The values of minimum direct gap, electron affinity and mean nearest-neighbour distance in this table are calculated, not measured. They come from PBE+D3 runs in CP2K for 8 single layers that contain selenium.

```
crystal    minimum direct gap (eV)  electron affinity (eV)  mean nearest-neighbour distance (Å)
InBiSe3                      0.660                    5.11                               2.7906
In2Se3                       0.670                    5.70                               2.7348
BiSbSe3                      0.951                    4.99                               2.8605
BiSbTe2Se                    1.096                    4.50                               3.0152
Bi2Se2S                      1.263                    5.22                               2.8988
Bi2Se3                       1.291                    5.06                               2.9237
InSe                         1.558                    4.46                               2.6766
Al2SeS                       2.684                    3.94                               2.3925
```

Crystals with a larger electron affinity mostly have a smaller minimum direct gap. The tendency has exceptions. Bi2Se2S has a larger electron affinity than BiSbSe3, at 5.22 eV against 4.99 eV. Yet its minimum direct gap is larger, at 1.263 eV against 0.951 eV. The electron affinity is largest for In2Se3, with 5.70 eV. It is smallest for Al2SeS, with 3.94 eV.